Computed band gap and effective electron mass of crystals that contain oxygen

This table collects calculated band gap and effective electron mass for 10 crystals that contain oxygen. The calculations used PBEsol and were carried out in CP2K 2026.2. Before the present calculations, each structure was relaxed with r2SCAN. No calculation is needed for the mean atomic mass, which is fixed by the formula.

| crystal | band gap (eV) | mean atomic mass (u) | electron mass (mₑ) |
|---|---|---|---|
| BaSrHf2O6 (I-42m) | 3.9 | 68 | 0.6 |
| La2O3 (Pbcn) | 3.8 | 65 | 1.3 |
| LaGa2BiO6 (I-42m) | 2.3 | 58 | 0.3 |
| ZrHf2GeO8 (Cmmm) | 2.3 | 54 | 0.7 |
| TaAlO4 (C2/m) | 4.1 | 45 | 1.2 |
| Sr2TiSnO6 (P4/mmm) | 1.9 | 44 | 0.6 |
| Sr2MgTeO6 (Fm-3m) | 2.5 | 42 | 0.4 |
| SrCaZr2O6 (I-42m) | 3.7 | 41 | 0.8 |
| Sc2AlGaO6 (R3) | 4.3 | 28 | 2.2 |
| NaSrCO3F (P-6m2) | 3.5 | 27 | 0.7 |

The effective electron mass mostly increases along with the band gap, with some exceptions. BaSrHf2O6 is an exception to this: its band gap is larger than that of ZrHf2GeO8 (3.9 eV against 2.3 eV), yet its effective electron mass is smaller (0.6 mₑ against 0.7 mₑ). The 5 crystals that contain strontium have a mean effective electron mass of 0.6 mₑ, against 1.1 mₑ for the others. At 2.2 mₑ, the effective electron mass of Sc2AlGaO6 is the largest in the set. The effective electron mass of LaGa2BiO6, 0.3 mₑ, is the smallest.